Crystals that contain gold: elastic constant C33, Young's modulus and elastic constant C44

In this section we turn to 8 crystals that contain gold, whose elastic constant C33, Young's modulus and elastic constant C44 were calculated with PET-OMat-S using UPET and are set out in the table below.

| crystal | structure | C33 (GPa) | Young's modulus (GPa) | C44 (GPa) |
|---|---|---|---|---|
| CdAg2Au | P3m1 | 137.6 | 59.55 | 25.85 |
| AuPd5Sn6 | P-3m1 | 129.6 | 57.94 | 46.12 |
| NiAuSn2 | R3 | 157.7 | 66.14 | 31.64 |
| Au5Pd3 | P4mm | 165.4 | 73.78 | 44.67 |
| Co5AuSn6 | P-3m1 | 179.2 | 99.49 | 61.47 |
| AuIrSe2 | R-3m | 237.4 | 77.25 | 14.40 |
| CuAuAs | P4/nmm | 169.6 | 31.33 | 6.04 |
| Cu6Au | R-3m | 215.2 | 108.84 | 37.67 |

The Young's modulus broadly follows the elastic constant C33, so that crystals whose elastic constant C33 is higher tend to have a Young's modulus that is higher too. Compare CuAuAs and CdAg2Au. Although the elastic constant C33 of CuAuAs is higher (169.6 GPa against 137.6 GPa), its Young's modulus (31.33 GPa) is lower than the 59.55 GPa of CdAg2Au. Of the crystals listed, AuIrSe2 has the highest elastic constant C33, 237.4 GPa, and AuPd5Sn6 the lowest, at 129.6 GPa.